We look at 7 crystals of space group P3m1. The table gives their densities of states near the Fermi level. The values were calculated in ABINIT with WC. All structures were first relaxed. This was done with r2SCAN. The mean atomic mass needs no calculation of the crystal. The formula is enough.

\begin{tabular}{lrr}
\hline
crystal & mean atomic mass (u) & DOS within 0.2 eV of the Fermi level (states/eV per atom) \\
\hline
Si2GeC & 35 & 0.222 \\
HfTaNbC3 & 81 & 0.280 \\
TaNbVC3 & 60 & 0.417 \\
HfMoCN & 75 & 0.686 \\
ZrMoCN & 53 & 0.751 \\
TiMoCN & 42 & 0.877 \\
TiAl & 37 & 0.882 \\
\hline
\end{tabular}

- Of all the crystals, TiAl has the highest density of states near the Fermi level. It is 0.882 states/eV per atom. At the other end stands Si2GeC, with 0.222 states/eV per atom.
- In this table, knowing the mean atomic mass does not tell us much about the density of states near the Fermi level.
- Going down the group in TiMoCN 0.877 states/eV per atom, ZrMoCN 0.751 states/eV per atom, HfMoCN 0.686 states/eV per atom, the density of states near the Fermi level falls step by step.